### Calculated minimum direct gaps of crystals of three elements

For 12 crystals of three elements we have calculated the minimum direct gaps with PBEsol+D3(BJ), using GPAW, and the results are collected in the following table. All crystal structures were first relaxed with a different method, namely HSE06, and then used in these calculations. The mean atomic mass needs no calculation of this kind, since the formula determines it.

| crystal | mean atomic mass (u) | minimum direct gap (eV) |
|---|---|---|
| CdSiAs2 (I-42d) | 72.6 | 0.551 |
| GaCuS2 (I-42d) | 49.3 | 0.802 |
| CaCu2O2 (I4_1/amd) | 39.8 | 1.459 |
| Al2AsP (Pmn2_1) | 40.0 | 1.589 |
| SrCu2O2 (I4_1/amd) | 49.3 | 1.792 |
| MgCdS2 (P3m1) | 50.2 | 1.808 |
| AlAgS2 (I-42d) | 49.7 | 1.837 |
| SrPb3O4 (I4mm) | 96.7 | 2.312 |
| CsPbI3 (Pnma) | 144.2 | 2.458 |
| GaSiO3 (P-31m) | 29.2 | 3.843 |
| Si2N2O (Cmc2_1) | 20.0 | 5.029 |
| BaSnF6 (R-3m) | 46.3 | 5.101 |

Between the mean atomic mass and the minimum direct gap no clear relation can be seen in this table. Of all the crystals in the table, BaSnF6 has the largest minimum direct gap, 5.101 eV, and CdSiAs2 the smallest, 0.551 eV.